**Calculated band gaps of crystals that contain magnesium**

Given: the band gaps of 9 crystals that contain magnesium, as calculated with r2SCAN in VASP 6.6.1. All crystal structures had first been relaxed with PBEsol. The formula alone fixes the mean atomic mass, so it is not a result of the calculations. These results say nothing about whether each crystal can be made. Some exist only on paper.

```
crystal       structure  band gap (eV)  mean atomic mass (u)
MgHgTe10           C2/m            0.0                   125
Mg5Co9Sb7           P-6            0.0                    72
MgCdHg2Te4           Pc            0.5                   131
Mg2GeSe2O2           Cm            1.1                    44
MgZn4O5            P3m1            1.4                    37
BaMg3S4           Pm-3m            1.8                    42
MgHfTiO5           C2/m            3.3                    41
Mg2GeO4          spinel            4.0                    26
Mg2Sc2AlGaO8         Pm            4.3                    26
```

- Those that contain oxygen, 5 in all, average 2.8 eV in band gap. The remaining crystals average 0.6 eV.
- As a tendency, the band gap is smaller where the mean atomic mass is higher.
- The tendency does not hold for MgCdHg2Te4 against Mg5Co9Sb7. With a mean atomic mass of 131 u against 72 u, MgCdHg2Te4 still has a band gap of 0.5 eV, which is larger than the 0.0 eV of Mg5Co9Sb7.